**Calculated band gap, density and mean nearest-neighbour distance of crystals of space group Pa-3**

The table below lists the band gap, density and mean nearest-neighbour distance of 8 crystals of space group Pa-3, calculated with rev-vdW-DF2 in CP2K.

```
crystal  band gap (eV)  density (g/cm³)  mean nearest-neighbour distance (Å)
PtSb2             0.00            10.17                                2.733
PdSe2             0.00             7.14                                2.526
PdTe2             0.00             7.88                                2.779
PtBi2             0.00            12.55                                2.841
WSe2              0.00             9.36                                2.562
PtP2              1.08             8.97                                2.272
N                 7.33             1.09                                1.105
GeN2              2.14             6.24                                1.659
```

The largest mean nearest-neighbour distance belongs to PtBi2, at 2.841 Å. The smallest belongs to N, at 1.105 Å. In most cases, the crystal with the larger band gap has the smaller mean nearest-neighbour distance.